The table lists the volume per atom and elastic constant C33 of 13 crystals of space group P3m1, calculated with PBEsol in Quantum ESPRESSO.

| crystal | volume per atom (Å³) | C33 (GPa) |
|---|---|---|
| YScGaN3 | 11.58 | 376 |
| InBPN | 13.66 | 372 |
| CdGeN2 | 13.41 | 319 |
| AlB2SbP2 | 16.59 | 256 |
| Ga3P2N | 17.09 | 216 |
| Zn3BeS4 | 17.94 | 172 |
| GaInP2 | 22.65 | 160 |
| Y2AlInN4 | 15.36 | 155 |
| Al2SbP | 24.48 | 138 |
| GaIn2AsP2 | 24.52 | 132 |
| Zn2CdSe3 | 24.18 | 109 |
| ZnCdHgTe3 | 32.28 | 76 |
| Cd3Te2S | 31.02 | 75 |

- The volume per atom ranges from 11.58 Å³ for YScGaN3 to 32.28 Å³ for ZnCdHgTe3.
- Crystals with a larger volume per atom mostly have a lower elastic constant C33.
- Ga3P2N and Y2AlInN4 run against this tendency: Ga3P2N has the larger volume per atom (17.09 Å³ against 15.36 Å³), yet its elastic constant C33 is higher, 216 GPa against 155 GPa.
- Split by whether they contain nitrogen, the crystals differ in mean volume per atom: 14.22 Å³ for those 5, 24.21 Å³ for the others.